Zirconium vacancies: outward shift of the neighbours and defect formation energy

Here we collect 12 zirconium vacancies together with their outward shift of the neighbours and defect formation energy. Every value was calculated with PBE, using VASP 6.6.1.

```
crystal,crystal structure,defect,mean outward shift of neighbours (Å),defect formation energy (eV)
Zr4AlGaC2,P-6m2,"Zr vacancy (site 2 of 2), cell of 31 atoms",0.140,5.5
ZrW2,cubic Laves,"Zr vacancy, cell of 23 atoms",-0.007,5.8
Zr2HfGeS8,P-42m,"Zr vacancy, cell of 23 atoms",0.077,7.3
ZrHfTiN3,I4mm,"Zr vacancy, cell of 29 atoms",0.074,2.6
Zr4Al3,P6/mmm,"Zr vacancy (8-fold site), cell of 27 atoms",-0.079,1.5
ZrTa2C3,Pmmn,"Zr vacancy, cell of 23 atoms",0.056,6.1
Zr3HfO8,I-42m,"Zr vacancy (site 1 of 2), cell of 23 atoms",0.201,16.0
BaZrO3,cubic perovskite,"Zr vacancy, cell of 39 atoms",0.107,15.7
Li2ZrN2,P-3m1,"Zr vacancy, cell of 44 atoms",0.167,10.7
Ba2ZrTiO6,Fm-3m,"Zr vacancy, cell of 39 atoms",0.128,14.8
ZrTiO4,I-4m2,"Zr vacancy, +1.6% biaxial strain in the (001) plane, cell of 29 atoms",0.174,15.9
ZrTiAl2Sb2,F222,"Zr vacancy, cell of 35 atoms",-0.057,2.8
```

On the whole, the defect formation energy is higher where the outward shift of the neighbours is larger, although this is a tendency and not a strict rule. One exception: the Zr vacancy in Zr4AlGaC2 has a larger outward shift of the neighbours than the Zr vacancy in Zr2HfGeS8 (0.140 Å against 0.077 Å), while its defect formation energy is lower (5.5 eV against 7.3 eV). Averaged over the 3 crystals that contain aluminium, the outward shift of the neighbours is 0.001 Å, compared with 0.109 Å for the remaining crystals. The outward shift of the neighbours is largest for the Zr vacancy in Zr3HfO8, at 0.201 Å, and smallest for the Zr vacancy in Zr4Al3, at −0.079 Å.